# Films that contain selenium: minimum direct gap, electron affinity and ionisation energy

For 9 films that contain selenium, we calculated minimum direct gap, electron affinity and ionisation energy with HSE06 in VASP. The results are in the table. All crystal structures had been relaxed with LDA before these calculations.

```
crystal	crystal structure	film	minimum direct gap (eV)	electron affinity (eV)	ionisation energy (eV)
Mg4Se3S(11-20)	R3m	8.2 Å	4.0	3.0	6.96
ZnSe(110)	zinc blende	7.9 Å	3.1	3.1	6.27
CdHgSeS(11-20)	P3m1	4.2 Å	2.8	3.5	6.24
BiSeI(010)	Pnma	4.2 Å	2.7	4.0	6.58
InTlSe2(101)	I4/mcm	5.1 Å	2.4	3.2	5.67
Cd3Te2Se(11-20)	P3m1	8.9 Å	2.3	3.6	5.85
Bi2Se3(100)	Pnma	11.6 Å	1.6	4.1	5.58
TlSe(101)	I4/mcm	10.3 Å	1.4	4.2	5.31
Sc2GeTe2Se2(100)	Imm2	8.3 Å	1.0	3.7	4.61
```

Of all crystals here, TlSe(101) has the largest electron affinity (4.2 eV) and Mg4Se3S(11-20) the smallest electron affinity (3.0 eV). A larger electron affinity tends to go with a smaller minimum direct gap.

BiSeI(010) and Cd3Te2Se(11-20) break the trend. With 4.0 eV, the electron affinity of BiSeI(010) is larger than the 3.6 eV of Cd3Te2Se(11-20). The minimum direct gap of BiSeI(010) is larger, though: 2.7 eV against 2.3 eV. This also happens for Bi2Se3(100) and Sc2GeTe2Se2(100). Bi2Se3(100) has the larger electron affinity, 4.1 eV compared with 3.7 eV. Still, the minimum direct gap of Bi2Se3(100) is larger, 1.6 eV compared with 1.0 eV.